# Degree of spin polarisation near the Fermi level, formation energy, density of states near the Fermi level and net spin moment per atom across a set of crystals of space group Pm that contain ruthenium

Using VASP at the PBEsol level, we computed the degree of spin polarisation near the Fermi level, formation energy, density of states near the Fermi level and net spin moment per atom of 8 crystals of space group Pm that contain ruthenium. The table collects these results.

```
crystal       degree of spin polarisation (%)  formation energy (eV/atom)  DOS within 0.2 eV of the Fermi level (states/eV per atom)  net moment per atom (μB)
CoRu                                     9.53                        0.17                                                      1.352                       0.4
Co6NiRu                                 36.76                        0.09                                                      1.360                       1.3
CoRu3Si3Ge                               0.32                       -0.51                                                      0.581                       0.0
Co2Ru2Si3Ge                              1.67                       -0.51                                                      0.636                       0.1
Al5CoCuIrRu2                             1.44                       -0.66                                                      0.323                       0.0
CoPtRu2Si4                               5.13                       -0.67                                                      0.296                       0.0
NiPt2RuSi4                               0.02                       -0.69                                                      0.360                       0.0
BaCaRu2O6                                3.87                       -1.82                                                      0.547                       0.3
```

Of the crystals in the table, CoRu has the highest formation energy, 0.17 eV/atom, and BaCaRu2O6 has the lowest, -1.82 eV/atom. Compare the density of states near the Fermi level with the formation energy: where one is higher, the other is usually higher too. The tendency does not hold for BaCaRu2O6 and Al5CoCuIrRu2. The density of states near the Fermi level of BaCaRu2O6 is higher, 0.547 states/eV per atom against 0.323 states/eV per atom, but its formation energy, -1.82 eV/atom, is lower than that of Al5CoCuIrRu2, -0.66 eV/atom.